**Single layers: mean nearest-neighbour distance and in-plane Young's modulus**

So we have 11 single layers. For each, the table shows the mean nearest-neighbour distance and in-plane Young's modulus, calculated with PBEsol. The code was VASP 6.6.1.

```
crystal        mean nearest-neighbour distance (Å)  in-plane Young's modulus (N/m)
In2TeSe                                     2.7045                           45.91
Zr2SeS3                                     2.5643                           67.92
AlSe                                        2.4561                           31.33
CuCl                                        2.3386                           22.03
Al2GaIn3Se3S3                               2.4788                           62.79
FeBr2                                       2.5716                           38.86
Sb                                          2.8263                           39.94
TiS3                                        2.2438                           92.17
PtTe2                                       2.6727                           63.12
Al2BN3                                      1.5777                          147.93
ScCl3                                       2.4770                           18.92
```

The mean nearest-neighbour distance doesn't tell you much about the in-plane Young's modulus here. They aren't related in any clear way.